Values of volume per atom, density of states near the Fermi level and bulk modulus across crystals that contain gallium

This table holds the volume per atom, density of states near the Fermi level and bulk modulus for 17 crystals that contain gallium. None of it is measured: the numbers were computed with PBEsol, using the unnamed code.

| crystal | structure | volume per atom (Å³) | DOS within 0.2 eV of the Fermi level (states/eV per atom) | bulk modulus (GPa) |
|---|---|---|---|---|
| GaPt3 | Cu3Au type | 14.7 | 0.622 | 249 |
| AlGaRu2 | P4/mmm | 13.3 | 0.813 | 225 |
| V3Ga2WC2 | P3m1 | 12.0 | 0.557 | 201 |
| GaNi4Ge3 | Im-3m | 12.3 | 0.419 | 157 |
| GaAlP2 | P4/mmm | 16.3 | 0.486 | 103 |
| Zr2Ga6C | Fm-3m | 16.0 | 0.584 | 101 |
| Sc2GaCu | P4/mmm | 17.4 | 0.882 | 93 |
| Ga3As2N | Imm2 | 18.2 | 0.038 | 90 |
| Ga2AsP | R-3m | 17.5 | 0.459 | 90 |
| GaCuTe2 | P4/mmm | 21.9 | 0.455 | 71 |
| GaAlSb2 | P4/mmm | 23.1 | 0.544 | 67 |
| Ga4Sb3N | P-43m | 23.3 | 0.410 | 65 |
| GaInSb2 | C222 | 24.8 | 0.384 | 57 |
| GaIn3Sb3N | Pmm2 | 27.3 | 0.232 | 56 |
| Ga3Bi2P | Imm2 | 27.3 | 0.075 | 51 |
| LiGa2 | fluorite | 16.8 | 0.362 | 41 |
| GaIn2Bi3 | I-4m2 | 35.8 | 0.125 | 38 |

Where the density of states near the Fermi level is higher, the bulk modulus is usually higher too. For GaInSb2 and Ga3As2N the rule breaks down. The density of states near the Fermi level is 0.384 states/eV per atom for GaInSb2 and 0.038 states/eV per atom for Ga3As2N, while the bulk modulus is 57 GPa for GaInSb2 and 90 GPa for Ga3As2N, so the bulk modulus of GaInSb2 is lower. We see the same kind of break with Sc2GaCu and V3Ga2WC2 too. For density of states near the Fermi level, Sc2GaCu has 0.882 states/eV per atom and V3Ga2WC2 has 0.557 states/eV per atom, so the density of states near the Fermi level of Sc2GaCu is higher. For bulk modulus, however, Sc2GaCu has 93 GPa and V3Ga2WC2 has 201 GPa, which means the bulk modulus of Sc2GaCu is lower.